Results for sheets that contain antimony: energy above the bulk, mean nearest-neighbour distance and layer spacing

This page gives calculated energy above the bulk, mean nearest-neighbour distance and layer spacing for 14 sheets that contain antimony. The calculations were done in UPET at the PET-OMat-S+D3(BJ) level.

```json
[
  {"crystal": "Bi2Sb4Te9", "form": "2 layers", "energy above the bulk (J/m²)": 0.40, "mean nearest-neighbour distance (Å)": 3.029, "layer spacing (Å)": 10.1228},
  {"crystal": "Sb2Te3", "form": "3 layers", "energy above the bulk (J/m²)": 0.38, "mean nearest-neighbour distance (Å)": 3.027, "layer spacing (Å)": 10.0760},
  {"crystal": "Sb4Te5Se", "form": "2 layers", "energy above the bulk (J/m²)": 0.40, "mean nearest-neighbour distance (Å)": 2.998, "layer spacing (Å)": 10.0036},
  {"crystal": "Sb6Te8S", "form": "2 layers", "energy above the bulk (J/m²)": 0.39, "mean nearest-neighbour distance (Å)": 2.983, "layer spacing (Å)": 10.0110},
  {"crystal": "BiSb3Te4Se2", "form": "2 layers", "energy above the bulk (J/m²)": 0.40, "mean nearest-neighbour distance (Å)": 2.979, "layer spacing (Å)": 9.9324},
  {"crystal": "Sb6Te7Se2", "form": "2 layers", "energy above the bulk (J/m²)": 0.40, "mean nearest-neighbour distance (Å)": 2.920, "layer spacing (Å)": 9.8523},
  {"crystal": "Bi2Sb2Te3Se3", "form": "2 layers", "energy above the bulk (J/m²)": 0.37, "mean nearest-neighbour distance (Å)": 2.901, "layer spacing (Å)": 9.8824},
  {"crystal": "Bi2Sb4Te3Se6", "form": "2 layers", "energy above the bulk (J/m²)": 0.38, "mean nearest-neighbour distance (Å)": 2.878, "layer spacing (Å)": 9.5580},
  {"crystal": "Sb4Te2SeS3", "form": "2 layers", "energy above the bulk (J/m²)": 0.35, "mean nearest-neighbour distance (Å)": 2.778, "layer spacing (Å)": 9.5420},
  {"crystal": "BiSbS3", "form": "3 layers", "energy above the bulk (J/m²)": 0.32, "mean nearest-neighbour distance (Å)": 2.733, "layer spacing (Å)": 9.1654},
  {"crystal": "Sb2Se3", "form": "3 layers", "energy above the bulk (J/m²)": 0.53, "mean nearest-neighbour distance (Å)": 2.682, "layer spacing (Å)": 5.9254},
  {"crystal": "Sc2Sb2Te3S3", "form": "2 layers", "energy above the bulk (J/m²)": 0.37, "mean nearest-neighbour distance (Å)": 2.653, "layer spacing (Å)": 9.6890},
  {"crystal": "SrSbSe3", "form": "2 layers", "energy above the bulk (J/m²)": 0.28, "mean nearest-neighbour distance (Å)": 2.637, "layer spacing (Å)": 7.0276},
  {"crystal": "SbSe2", "form": "2 layers", "energy above the bulk (J/m²)": 0.52, "mean nearest-neighbour distance (Å)": 2.540, "layer spacing (Å)": 4.9344}
]
```

On the whole, the mean nearest-neighbour distance and the layer spacing go up together: a larger mean nearest-neighbour distance tends to come with a larger layer spacing. The trend breaks for Sb4Te2SeS3 and Sc2Sb2Te3S3. Sb4Te2SeS3 has a mean nearest-neighbour distance of 2.778 Å and Sc2Sb2Te3S3 one of 2.653 Å, yet the layer spacing is 9.5420 Å for Sb4Te2SeS3 and 9.6890 Å for Sc2Sb2Te3S3, so smaller for Sb4Te2SeS3.